Point defects in crystals that contain carbon: change in volume per atom, distance to the site's neighbours and substitution energy

For 12 point defects in crystals that contain carbon, I ran PET-MAD-S 1.6 calculations in UPET and collected the change in volume per atom, distance to the site's neighbours and substitution energy in the table below.

| crystal | crystal structure | defect | change in volume (%) | mean distance to neighbours (Å) | substitution energy (eV) |
|---|---|---|---|---|---|
| HfC | rock salt | W-doped, cell of 32 atoms | -1.50 | 2.239 | 2.034 |
| Ti7WC4 | R3m | B-doped, cell of 24 atoms | 1.25 | 2.146 | 1.633 |
| Hf3CN2 | P-3m1 | P-doped, cell of 24 atoms | 3.67 | 2.428 | 1.594 |
| TaC | zinc blende | B-doped, cell of 32 atoms | 0.57 | 2.147 | 1.240 |
| Si4SnC5 | R3m | B-doped, cell of 40 atoms | 0.91 | 1.960 | 1.050 |
| TaNb2CN2 | P3m1 | B-doped, cell of 24 atoms | 0.92 | 2.267 | 1.022 |
| Ti2CN | P4/mmm | B-doped, cell of 32 atoms | 0.60 | 2.170 | 0.959 |
| Zr2W2C3 | R3m | P-doped, cell of 28 atoms | 3.14 | 2.436 | 0.814 |
| Sc2C | CdI2 type | W-doped, cell of 27 atoms | -2.60 | 2.012 | 0.787 |
| Ti8C5 | R-3m | Sc-doped, cell of 26 atoms | 1.44 | 2.245 | 0.575 |
| ZrHf2C2 | R-3m | Nb-doped, cell of 35 atoms | -0.95 | 2.335 | 0.482 |
| WMoC2 | Pmm2 | B-doped, cell of 32 atoms | 0.40 | 2.227 | 0.100 |

The extremes of the substitution energy are W-doped HfC at 2.034 eV and B-doped WMoC2 at 0.100 eV. I could not find a consistent link between the change in volume per atom and the substitution energy in these data. The defects are neutral, and their energies are for atoms exchanged with the pure elements.